For 8 crystals that contain hafnium, the following table gives the effective electron mass, mean nearest-neighbour distance and density as calculated with optB88-vdW in CP2K 2026.2. The mean atomic mass is fixed by the formula, so it is not a calculated result like the rest.

| crystal | electron mass (mₑ) | mean nearest-neighbour distance (Å) | density (g/cm³) | mean atomic mass (u) |
|---|---|---|---|---|
| HfSiC2 (P3m1) | 0.4 | 1.9850 | 7.30 | 57.6 |
| HfO2 (Pbcn) | 1.0 | 2.0252 | 9.65 | 70.2 |
| HfO2 (I4_1/amd) | 0.6 | 2.0539 | 8.39 | 70.2 |
| SrHfO3 (cubic perovskite) | 0.5 | 2.2259 | 7.51 | 62.8 |
| HfGeN2 (R-3m) | 0.7 | 2.2854 | 8.92 | 69.8 |
| ZrHf2S6 (P-3m1) | 0.6 | 2.5494 | 5.36 | 71.2 |
| Hf3SeS5 (R3) | 0.6 | 2.5538 | 6.35 | 86.1 |
| HfSeS (P-3m1) | 0.6 | 2.5882 | 6.79 | 96.5 |

The mean nearest-neighbour distance ranges from 1.9850 Å for HfSiC2 up to 2.5882 Å for HfSeS. If you sort the crystals by mean atomic mass, the mean nearest-neighbour distance generally climbs along with it, if not at every single step.

HfO2 (Pbcn) goes against this: its mean atomic mass is higher than that of SrHfO3 (70.2 u against 62.8 u), yet its mean nearest-neighbour distance is smaller (2.0252 Å against 2.2259 Å). HfO2 (I4_1/amd) and ZrHf2S6 are almost twins in mean atomic mass (70.2 u and 71.2 u) but not in mean nearest-neighbour distance, where they reach 2.0539 Å and 2.5494 Å.